Crystals that contain chromium: Debye temperature and density

Each row is one of 16 crystals that contain chromium. The columns give the Debye temperature and density. These are calculated values (PET-OMat-S, UPET).

\begin{tabular}{lrrr}
\hline
crystal & structure & elastic Debye temperature (K) & density (g/cm³) \\
\hline
Nb5Cr4W & P4/mmm & 288 & 9.2 \\
VCr & CsCl type & 354 & 6.9 \\
TaNbCrMoC2 & P3m1 & 465 & 9.7 \\
CrRu6Mo & Pmm2 & 482 & 11.4 \\
Ta3V2CrC6 & P-6 & 490 & 9.8 \\
Ta2CrMoP4 & P3m1 & 492 & 8.9 \\
CrNi4 & I4/m & 516 & 8.8 \\
Hf2CrN3 & P-3m1 & 526 & 11.8 \\
TaCrMo2P4 & Pmm2 & 532 & 8.0 \\
Hf2TiCrN4 & P-3m1 & 541 & 9.8 \\
Cr4AlN3 & P6\_3/mmc & 585 & 5.7 \\
ZnCr4CoO8 & F-43m & 603 & 5.0 \\
VCrN2 & P4/mmm & 699 & 6.2 \\
V3CrO8 & C2/m & 734 & 4.5 \\
Li12CrMoN8 & P-4m2 & 780 & 2.7 \\
Ti3CrAlN5 & Cm & 834 & 5.3 \\
\hline
\end{tabular}

Of all crystals in the table, Ti3CrAlN5 has the highest Debye temperature (834 K). Nb5Cr4W has the lowest Debye temperature (288 K). As a rule, a higher Debye temperature comes with a lower density. There may be exceptions. Compare Hf2TiCrN4 (Debye temperature 541 K, density 9.8 g/cm³) with VCr (Debye temperature 354 K, density 6.9 g/cm³). Hf2TiCrN4 has the higher Debye temperature, yet the higher density. Compare Hf2CrN3 with Nb5Cr4W as well. The Debye temperature is 526 K for Hf2CrN3 and 288 K for Nb5Cr4W. So Hf2CrN3 has the higher Debye temperature. But the density of Hf2CrN3 (11.8 g/cm³) is higher than that of Nb5Cr4W (9.2 g/cm³). This is a further exception. Of the crystals listed, 6 contain nitrogen. Their Debye temperature averages 661 K, against 496 K for the others. Similar Debye temperature does not mean similar density. Hf2CrN3 has 526 K and TaCrMo2P4 has 532 K. But the density is 11.8 g/cm³ for Hf2CrN3 and 8.0 g/cm³ for TaCrMo2P4. Some of these crystals are known only on paper. These calculations do not tell us which ones can be made.